The table below gives the density, volume per atom and formation energy of 7 crystals of space group Pm-3 that contain tungsten, calculated with PBE in VASP 6.6.1. The column for mean atomic mass follows from each formula alone and is independent of the calculations. PBE usually gives volumes slightly larger than measured, and so densities slightly too low.

```json
[
  {"crystal": "Na7W", "mean atomic mass (u)": 43, "density (g/cm³)": 2.457, "volume per atom (Å³)": 29.123, "formation energy (eV/atom)": 0.8354},
  {"crystal": "AlW6Si", "mean atomic mass (u)": 145, "density (g/cm³)": 15.629, "volume per atom (Å³)": 15.381, "formation energy (eV/atom)": -0.0646},
  {"crystal": "TiW7", "mean atomic mass (u)": 167, "density (g/cm³)": 16.910, "volume per atom (Å³)": 16.384, "formation energy (eV/atom)": 0.0854},
  {"crystal": "CoIrW6", "mean atomic mass (u)": 169, "density (g/cm³)": 18.256, "volume per atom (Å³)": 15.397, "formation energy (eV/atom)": 0.0712},
  {"crystal": "NbW7", "mean atomic mass (u)": 172, "density (g/cm³)": 17.189, "volume per atom (Å³)": 16.662, "formation energy (eV/atom)": 0.1244},
  {"crystal": "W7Mo", "mean atomic mass (u)": 173, "density (g/cm³)": 17.538, "volume per atom (Å³)": 16.366, "formation energy (eV/atom)": 0.0961},
  {"crystal": "TaW7", "mean atomic mass (u)": 183, "density (g/cm³)": 18.273, "volume per atom (Å³)": 16.673, "formation energy (eV/atom)": 0.0995}
]
```

On balance, a higher formation energy goes with a larger volume per atom in this set. One departure from the trend involves NbW7 and TaW7. The formation energy is 0.1244 eV/atom for NbW7 and 0.0995 eV/atom for TaW7, whereas the volume per atom is 16.662 Å³ and 16.673 Å³ respectively, so the volume per atom of NbW7 is smaller despite its higher formation energy. Of the crystals listed, Na7W has the largest volume per atom, at 29.123 Å³, and AlW6Si the smallest volume per atom, at 15.381 Å³.